**Calculated mean nearest-neighbour distance and surface energy of films that contain aluminium**

Below are 11 films that contain aluminium. For each, the mean nearest-neighbour distance and surface energy were calculated. The calculations used EAM in LAMMPS 22 Jul 2025.

| crystal | crystal structure | film | mean nearest-neighbour distance (Å) | surface energy (J/m²) |
|---|---|---|---|---|
| Al6Cu(100) | C2/m | 11.2 Å | 2.6188 | 0.939 |
| AlAg3(100) | I4/mmm | 6.0 Å | 2.8251 | 0.991 |
| Al3Ag(001) | C2/m | 9.6 Å | 2.8131 | 1.025 |
| ZrAl3(100) | I4/mmm | 5.9 Å | 2.8885 | 1.034 |
| TiAl2(010) | Cmmm | 12.1 Å | 2.8136 | 1.089 |
| Al2CuAg2(001) | C2/m | 13.9 Å | 2.7601 | 1.215 |
| Al3Ni(111) | Cu3Au type | 8.9 Å | 2.6168 | 1.260 |
| AlCuAg(11-20) | R3m | 4.3 Å | 2.6042 | 1.334 |
| TiAl2Cu(100) | Imm2 | 8.2 Å | 2.7066 | 1.356 |
| AlCu(100) | C2/m | 15.7 Å | 2.4725 | 1.598 |
| AlCo(110) | CsCl type | 10.0 Å | 2.4021 | 2.837 |

In mean nearest-neighbour distance, ZrAl3(100) leads the table with 2.8885 Å. AlCo(110) comes last with 2.4021 Å. In most pairs of crystals, the one with the larger mean nearest-neighbour distance has the lower surface energy. TiAl2(010) and Al6Cu(100) break the tendency. With 2.8136 Å, the mean nearest-neighbour distance of TiAl2(010) is larger than the 2.6188 Å of Al6Cu(100). Its surface energy, 1.089 J/m², is higher than the 0.939 J/m² of Al6Cu(100).